### Computed minimum direct gap, electron affinity and ionisation energy across films with (110) faces

Here are 8 films with (110) faces with their minimum direct gap, electron affinity and ionisation energy, all calculated with RPBE in GPAW 26.7.0. The geometries are those relaxed with PBEsol, a separate step with another method.

```
crystal,crystal structure,film,minimum direct gap (eV),electron affinity (eV),ionisation energy (eV)
CdSe(110),rock salt,4.0 Å,0.96,4.0,4.990
GaP(110),zinc blende,11.5 Å,1.91,4.0,5.208
AlSb(110),–,"9 Å, Sb at the surface",1.33,3.9,4.597
PbS(110),rock salt,16.7 Å,0.90,3.5,4.369
ZnCd2Te3(110),Cmc2_1,8.8 Å,1.92,3.4,5.279
Mg2Si(110),antifluorite,4.5 Å,0.60,3.1,3.676
ZnTe(110),zinc blende,8.6 Å,2.07,3.0,5.055
Li2GeO3(110),Cmc2_1,14.3 Å,3.53,2.1,5.551
```

The minimum direct gap ranges from 0.60 eV for Mg2Si(110) up to 3.53 eV for Li2GeO3(110). As a rule, though not a strict one, a crystal with a larger minimum direct gap also has a higher ionisation energy. Against this tendency, AlSb(110) has a larger minimum direct gap than CdSe(110) (1.33 eV against 0.96 eV) and yet a lower ionisation energy (4.597 eV against 4.990 eV).